## Computed lattice parameter a, formation energy and lattice parameter b in a set of crystals of space group Pc that contain oxygen

This table holds calculated lattice parameter a, formation energy and lattice parameter b for 10 crystals of space group Pc that contain oxygen. The method was r2SCAN, and the program VASP.

```json
[
  {"crystal": "ScTaO4", "a (Å)": 5.0370, "formation energy (eV/atom)": -3.48, "b (Å)": 5.083},
  {"crystal": "Sc3InO6", "a (Å)": 5.3887, "formation energy (eV/atom)": -3.32, "b (Å)": 5.527},
  {"crystal": "HfVO4", "a (Å)": 4.8650, "formation energy (eV/atom)": -3.26, "b (Å)": 4.911},
  {"crystal": "HfWO4", "a (Å)": 5.0221, "formation energy (eV/atom)": -2.78, "b (Å)": 5.043},
  {"crystal": "ZrWO4", "a (Å)": 5.0537, "formation energy (eV/atom)": -2.73, "b (Å)": 5.054},
  {"crystal": "Na2MgSiO4", "a (Å)": 5.2359, "formation energy (eV/atom)": -2.72, "b (Å)": 5.482},
  {"crystal": "Li2AlGaO4", "a (Å)": 4.9509, "formation energy (eV/atom)": -2.64, "b (Å)": 5.330},
  {"crystal": "TiWO4", "a (Å)": 4.9179, "formation energy (eV/atom)": -2.57, "b (Å)": 4.883},
  {"crystal": "Na2ZnSiO4", "a (Å)": 5.2293, "formation energy (eV/atom)": -2.38, "b (Å)": 5.445},
  {"crystal": "ZnAg2SiO4", "a (Å)": 5.4688, "formation energy (eV/atom)": -1.63, "b (Å)": 5.465}
]
```

Of all entries, Sc3InO6 has the largest lattice parameter b (5.527 Å) and TiWO4 the smallest (4.883 Å). The data show that a larger lattice parameter b is usually found alongside a larger lattice parameter a. Compared with Li2AlGaO4, ZrWO4 has a larger lattice parameter a, 5.0537 Å against 4.9509 Å. Its lattice parameter b, however, is smaller: 5.054 Å against 5.330 Å. The mean lattice parameter b is 5.464 Å among the 3 crystals that contain silicon and 5.119 Å among the remainder. For the series TiWO4 4.883 Å, ZrWO4 5.054 Å, HfWO4 5.043 Å, with one element changing down a group, the lattice parameter b is not monotonic.